None of the values in this table are measured. The density and mean nearest-neighbour distance of these 17 crystals that contain indium come from PET-OMAD-S calculations carried out in UPET.

| crystal | structure | density (g/cm³) | mean nearest-neighbour distance (Å) |
|---|---|---|---|
| Al2InAsP2 | P3m1 | 3.7 | 2.43 |
| AlGa4In3P8 | Pm | 4.2 | 2.39 |
| Al3In | I4/mmm | 4.4 | 2.97 |
| AlIn5As3P3 | P3m1 | 4.9 | 2.54 |
| AlGaIn2As4 | Pm | 5.1 | 2.50 |
| InBN2 | R3 | 5.2 | 1.63 |
| YInB2N4 | Pmm2 | 5.4 | 1.66 |
| Ga2InSb3 | R3 | 5.6 | 2.67 |
| In2AsP | P2_13 | 5.7 | 2.57 |
| AlGa4InN6 | P3 | 5.9 | 1.94 |
| GaInAg2Te4 | Fmm2 | 6.0 | 2.70 |
| In2AsN | Cm | 6.3 | 2.28 |
| Ga2In3BN6 | Amm2 | 7.3 | 1.95 |
| Zr2ZnInNi | Cmmm | 7.9 | 2.61 |
| In3BiO6 | R3 | 7.9 | 2.16 |
| In2AuSb2 | P-1 | 9.0 | 2.87 |
| In2Cu3Ag | Amm2 | 9.4 | 2.66 |

Knowing the mean nearest-neighbour distance of a crystal here tells you little about its density. The mean nearest-neighbour distance hardly differs between GaInAg2Te4 (2.70 Å) and In2Cu3Ag (2.66 Å). The density, on the other hand, does: 6.0 g/cm³ against 9.4 g/cm³.